**Volume per atom, Young's modulus and elastic constant C44 of crystals that contain hydrogen**

Below are volume per atom, Young's modulus and elastic constant C44 of 14 crystals that contain hydrogen. All values were calculated with SevenNet-0 in SevenNet 0.13.0.

```
crystal            structure  volume per atom (Å³)  Young's modulus (GPa)  C44 (GPa)
LuHS                  P4/nmm                14.428                  107.5       39.6
ThCu2H2               P6/mmm                12.375                   90.5       29.7
ThNi2H2               P6/mmm                11.434                   85.0       19.1
BaAlGaH2O3             P-62c                13.367                   83.7       46.4
YHF2                  P4/mmm                20.975                   75.6       11.7
LaH2F                 P6/mmm                17.632                   60.1        4.9
NaH6SeO6F                 R3                 9.066                   42.9       16.2
TiSnH6                 Fm-3m                12.666                   33.9        4.5
CsSrH3      cubic perovskite                23.682                   33.9       10.3
K2CaH4                I4/mmm                19.775                   33.0       10.9
MnHI                P6_3/mmc                25.706                   31.4        6.4
K4HBr3                P4/mmm                35.026                   21.4        6.5
CsKPbH6O6                 R3                12.587                   20.4       11.3
BaInH3      cubic perovskite                16.021                   13.2        2.8
```

Crystals with a higher elastic constant C44 mostly have a higher Young's modulus, with some exceptions. Compare CsKPbH6O6 and LaH2F. CsKPbH6O6 has a higher elastic constant C44 (11.3 GPa vs 4.9 GPa), but its Young's modulus is lower: 20.4 GPa vs 60.1 GPa. LuHS has the highest Young's modulus at 107.5 GPa. BaInH3 has the lowest Young's modulus at 13.2 GPa.